The table below gives the distance to the site's neighbours and substitution energy of 11 fluorine-doped crystals that contain carbon, calculated with PBEsol in VASP 6.6.1.

| crystal | crystal structure | defect | mean distance to neighbours (Å) | substitution energy (eV) |
|---|---|---|---|---|
| C | – | F-doped, sheet, cell of 32 atoms | 2.025 | 4.58 |
| Al4CO4 | Cmc2_1 | F-doped, cell of 36 atoms | 2.014 | 2.83 |
| Ti2CO | R-3m | F-doped, cell of 28 atoms | 2.304 | 1.51 |
| W2C | P-31m | F-doped, cell of 27 atoms | 2.371 | 1.45 |
| WC | WC type | F-doped, −1.5% biaxial strain in the (0001) plane, cell of 36 atoms | 2.259 | 1.45 |
| Zr2Ti2CN3 | R-3m | F-doped, cell of 32 atoms | 2.355 | -0.18 |
| TaMoCN | R3m | F-doped, cell of 28 atoms | 2.498 | -1.58 |
| TiMoCN | P3m1 | F-doped, cell of 32 atoms | 2.290 | -2.26 |
| Zr3HfCN3 | P3m1 | F-doped, cell of 32 atoms | 2.395 | -2.70 |
| HfTiC2 | P4/mmm | F-doped, cell of 32 atoms | 2.379 | -3.65 |
| Hf4BC3 | Pm-3m | F-doped, cell of 32 atoms | 2.395 | -3.81 |

At 2.498 Å, the distance to the site's neighbours of F-doped TaMoCN exceeds that of every other entry, and at 2.014 Å, the distance to the site's neighbours of F-doped Al4CO4 is below all the rest. Crystals with a higher substitution energy tend, on the whole, to have a smaller distance to the site's neighbours. F-doped W2C and F-doped TiMoCN illustrate an exception: the substitution energy of F-doped W2C (1.45 eV) is higher than that of F-doped TiMoCN (-2.26 eV), but the distance to the site's neighbours of F-doped W2C (2.371 Å) is larger than that of F-doped TiMoCN (2.290 Å). The 4 crystals that contain nitrogen have a mean distance to the site's neighbours of 2.385 Å, against 2.250 Å for the rest. Defect energies are given for neutral defects, with atoms exchanged with the pure elements.